## Table of maximum zone-centre phonon frequency without LO shift, bulk modulus, shear modulus and lattice parameter c for crystals of space group Pmmm that contain silicon

Here you find 9 crystals of space group Pmmm that contain silicon with their maximum zone-centre phonon frequency without LO shift, bulk modulus, shear modulus and lattice parameter c, each calculated with SevenNet-l3i5 in SevenNet.

<table>
<tr><th>crystal</th><th>max. phonon at Γ, no LO shift (cm⁻¹)</th><th>bulk modulus (GPa)</th><th>shear modulus (GPa)</th><th>c (Å)</th></tr>
<tr><td>SiGeSn2O8</td><td>802</td><td>210.37</td><td>111</td><td>6.5634</td></tr>
<tr><td>HfTi2SiO8</td><td>863</td><td>227.44</td><td>101</td><td>6.5895</td></tr>
<tr><td>Hf2SiGeO8</td><td>798</td><td>228.53</td><td>117</td><td>6.6205</td></tr>
<tr><td>SiGePb2O8</td><td>733</td><td>150.71</td><td>74</td><td>6.7662</td></tr>
<tr><td>ZrTi3Si4</td><td>345</td><td>119.38</td><td>17</td><td>7.5037</td></tr>
<tr><td>Ni3Pd3Si2</td><td>272</td><td>190.07</td><td>57</td><td>7.5957</td></tr>
<tr><td>Co3Pd3Si2</td><td>296</td><td>183.56</td><td>62</td><td>7.6709</td></tr>
<tr><td>Pd3Pt3Si2</td><td>235</td><td>201.41</td><td>49</td><td>7.6780</td></tr>
<tr><td>Cu3Pd3Si2</td><td>227</td><td>155.74</td><td>30</td><td>7.9176</td></tr>
</table>

- You can see a tendency for the lattice parameter c to be smaller where the maximum zone-centre phonon frequency without LO shift is higher.
- Compare HfTi2SiO8 and SiGeSn2O8: the maximum zone-centre phonon frequency without LO shift is 863 cm⁻¹ for HfTi2SiO8 and 802 cm⁻¹ for SiGeSn2O8, while the lattice parameter c is 6.5895 Å and 6.5634 Å. So HfTi2SiO8 has the higher maximum zone-centre phonon frequency without LO shift but a larger lattice parameter c.
- Of all entries, Cu3Pd3Si2 shows the largest lattice parameter c (7.9176 Å) and SiGeSn2O8 the smallest (6.5634 Å).